# Density and lattice parameter c across crystals of space group R-3m that contain carbon

This entry covers 8 crystals of space group R-3m that contain carbon. Their density and lattice parameter c come from PBE+D3(BJ) calculations run in VASP.

```
crystal  density (g/cm³)   c (Å)
Ba2C                 4.6  21.332
Al4C3                3.3  23.914
Nb2CS2               5.7  24.980
Ta2CS2               9.4  25.123
Nb4C3                7.9  30.377
Ta4C3               14.8  30.460
Zr4C3                6.5  31.973
Au4C3               13.6  33.423
```

Of all the crystals listed, Ta4C3 comes out with the highest density (14.8 g/cm³), while Al4C3 has the lowest (3.3 g/cm³). Crystals with a higher density mostly have a larger lattice parameter c as well. Ta2CS2 and Zr4C3 go against this: Ta2CS2 has a density of 9.4 g/cm³ and Zr4C3 one of 6.5 g/cm³, but the lattice parameter c is 25.123 Å for Ta2CS2 and 31.973 Å for Zr4C3, so that of Ta2CS2 is smaller.